We calculated the minimum direct gap, ionisation energy and electron affinity of 14 films that contain germanium with PBE0@PBE, using GPAW, and collect the values below. The crystal structures had been relaxed with r2SCAN before these calculations.

| crystal | crystal structure | film | minimum direct gap (eV) | ionisation energy (eV) | electron affinity (eV) |
|---|---|---|---|---|---|
| SiGe(110) | zinc blende | 3.9 Å, H-capped | 3.5 | 5.7 | 2.17 |
| MgGeO2(001) | Pnma | 5.0 Å | 5.3 | 7.1 | 2.33 |
| CaGaGeH(11-20) | P3m1 | 4.2 Å | 2.4 | 4.5 | 2.81 |
| Si5Ge(100) | Imm2 | 7.8 Å, H-capped | 2.6 | 5.4 | 2.86 |
| SiGe5(010) | Imm2 | 12.1 Å, H-capped | 2.2 | 5.0 | 2.91 |
| Si2Ge3Sn(010) | Imm2 | 12.1 Å, H-capped | 1.9 | 4.8 | 2.93 |
| GeSnSeS(11-20) | R3m | 4.0 Å | 2.7 | 5.6 | 3.16 |
| Ge2N2O(110) | Cmc2_1 | 19.7 Å | 4.5 | 7.9 | 3.53 |
| Al2SiGeO7(010) | Cm | 7.8 Å | 5.6 | 9.1 | 3.54 |
| Ge6TeSe5(010) | Cm | 11.9 Å | 2.1 | 5.5 | 3.67 |
| ZrGeTe4(110) | Cmc2_1 | 11.6 Å | 1.7 | 5.3 | 3.73 |
| SiGeO4(100) | Cmmm | 12.3 Å | 5.7 | 9.8 | 4.13 |
| GeO2(0001) | P3_221 | 7.6 Å | 5.5 | 10.0 | 4.57 |
| Ge3N4(0001) | P6_3/m | 4.6 Å | 2.3 | 7.3 | 5.04 |

The ionisation energy and the minimum direct gap tend to move together. Where the ionisation energy is higher, the minimum direct gap is mostly larger too. Compare Ge6TeSe5(010) and CaGaGeH(11-20): the ionisation energy is 5.5 eV for Ge6TeSe5(010) and 4.5 eV for CaGaGeH(11-20), while the minimum direct gap is 2.1 eV and 2.4 eV. Against the tendency, the minimum direct gap of Ge6TeSe5(010) is smaller. A further exception is Ge3N4(0001): its ionisation energy of 7.3 eV is higher than the 5.6 eV of GeSnSeS(11-20), yet its minimum direct gap (2.3 eV) is smaller than that of GeSnSeS(11-20) (2.7 eV). The mean ionisation energy is 8.8 eV for the 5 crystals that contain oxygen and 5.5 eV for the remaining ones.